For 15 films that contain rubidium, I ran PBEsol calculations in GPAW 26.7.0 and collected the mean nearest-neighbour distance, ionisation energy and surface energy in the table below.

| crystal | crystal structure | film | mean nearest-neighbour distance (Å) | ionisation energy (eV) | surface energy (J/m²) |
|---|---|---|---|---|---|
| Rb2PdCl6(111) | Fm-3m | 22.7 Å | 2.57 | 6.66 | 0.081 |
| Rb2TiCl6(111) | Fm-3m | 11.4 Å | 2.58 | 6.66 | 0.068 |
| RbC2N3(010) | Pbcm | 9.8 Å | 1.48 | 6.21 | 0.092 |
| RbK5Cl6(010) | C2/m | 20.0 Å | 3.08 | 5.84 | 0.280 |
| Rb2CuBr2Cl2(001) | Cmce | 10.7 Å | 2.60 | 5.84 | 0.132 |
| RbGeCl3(100) | P2_1/m | 16.4 Å | 2.52 | 5.82 | 0.116 |
| RbF(001) | rock salt | 8.4 Å | 2.78 | 5.77 | 0.161 |
| Rb2IBr(110) | P4/mmm | 10.6 Å | 3.47 | 5.72 | 0.085 |
| RbZnBr3(10-10) | P6_3/mmc | 19.1 Å | 2.79 | 5.64 | 0.086 |
| Rb2K3Cl5(010) | C2/m | 8.0 Å | 3.22 | 5.48 | 0.201 |
| RbHfAgTe3(010) | P2_1/m | 4.2 Å | 2.86 | 5.23 | 0.269 |
| Rb2CaHfSe4(010) | C2/m | 4.0 Å | 2.81 | 5.06 | 0.282 |
| RbBSe3(001) | P2_1/c | 5.9 Å | 2.27 | 4.71 | 0.261 |
| RbYCdAs2(010) | Cmc2_1 | 15.0 Å | 2.82 | 3.49 | 0.929 |
| Rb4PCl(100) | Pmn2_1 | 8.0 Å | 3.20 | 1.93 | 0.213 |

The surface energy and the ionisation energy tend to move in opposite directions in this table. An exception to this is RbK5Cl6(010) compared with RbZnBr3(10-10). Its surface energy is higher (0.280 J/m² against 0.086 J/m²), and still its ionisation energy (5.84 eV) is higher than that of RbZnBr3(10-10) (5.64 eV).